### Calculated density of states near the Fermi level and mean nearest-neighbour distance for crystals of space group P6/mmm

Below are the density of states near the Fermi level and mean nearest-neighbour distance of 10 crystals of space group P6/mmm. All values come from LDA calculations run in GPAW 26.7.0.

| crystal | DOS within 0.2 eV of the Fermi level (states/eV per atom) | mean nearest-neighbour distance (Å) |
|---|---|---|
| TiNbB4 | 0.2 | 1.9597 |
| NaAu2 | 0.2 | 2.7569 |
| YZn5 | 0.3 | 2.5875 |
| NbB2 | 0.3 | 1.9854 |
| InAg | 0.3 | 2.8242 |
| RhPb | 0.4 | 2.7480 |
| LaCu2 | 0.6 | 2.6494 |
| Ti4Al3 | 0.6 | 2.5255 |
| Nb4Al3 | 0.9 | 2.5874 |
| Ta | 1.0 | 2.6719 |

- The mean nearest-neighbour distance ranges from 1.9597 Å for TiNbB4 to 2.8242 Å for InAg.
- No consistent trend links the mean nearest-neighbour distance to the density of states near the Fermi level across these crystals.
- Despite a similar mean nearest-neighbour distance of 2.5875 Å for YZn5 and 2.5874 Å for Nb4Al3, the two differ in density of states near the Fermi level: 0.3 states/eV per atom against 0.9 states/eV per atom.